Calculated density, shear modulus and elastic constant C33 of crystals of four elements

The table below lists the density, shear modulus and elastic constant C33 of 10 crystals of four elements, all calculated with PET-OMAD-S in UPET.

```
crystal      structure  density (g/cm³)  shear modulus (GPa)  C33 (GPa)
MgCd3TeSe3        P3m1             5.15                13.70         76
Hf5NbAl2C4        P3m1            10.25               108.32        259
AlIn2As2P        I-4m2             4.76                29.19         87
Ga3InB2As6        P3m1             5.41                39.91        184
Ta3WSi4C8        I-4m2             8.07                70.50        325
Zn2Hg2SeS3        P3m1             6.41                20.99        120
Sc2Zn2P2C        P-6m2             4.22                47.05        264
Hf2TiNb3N6        P3m1            10.02               149.92        416
Ta2WMoN4          P3m1            14.09               222.85        720
Mg3ZnHg2Se6       P3m1             5.31                12.94         77
```

There is a rough trend that the elastic constant C33 is higher where the shear modulus is higher. MgCd3TeSe3 and Mg3ZnHg2Se6 go the other way. Although the shear modulus of MgCd3TeSe3 (13.70 GPa) is higher than that of Mg3ZnHg2Se6 (12.94 GPa), the elastic constant C33 of MgCd3TeSe3 (76 GPa) is lower than that of Mg3ZnHg2Se6 (77 GPa).